Consider the following 7 crystals of four elements. Their minimum direct gaps were calculated using GPAW at the r2SCAN level, and the results are given in the table. Before these calculations were made, each structure was relaxed using PBE. We should add that the mean atomic mass comes from the formula of each crystal rather than from the calculations.

| crystal | structure | minimum direct gap (eV) | mean atomic mass (u) |
|---|---|---|---|
| KLaHf2Se6 | P4/mmm | 0.924 | 100.9 |
| NaLiSc2Se4 | P4/mmm | 0.175 | 54.5 |
| BaCaZr2O6 | P4/mmm | 4.102 | 45.6 |
| V4AgBiO12 | P-1 | 1.665 | 39.6 |
| K2NbSbO6 | Fm-3m | 2.617 | 38.9 |
| ScGaCu2O4 | P2/m | 1.678 | 38.2 |
| CaSc2ZrO6 | R3 | 4.911 | 31.7 |

At one end of the range of minimum direct gaps stands CaSc2ZrO6, with 4.911 eV. At the other end is NaLiSc2Se4, with 0.175 eV. Crystals with a larger minimum direct gap tend, on the whole, to have a lower mean atomic mass. Compare BaCaZr2O6 with ScGaCu2O4. The minimum direct gap of BaCaZr2O6 is larger (4.102 eV against 1.678 eV), while its mean atomic mass is higher (45.6 u against 38.2 u).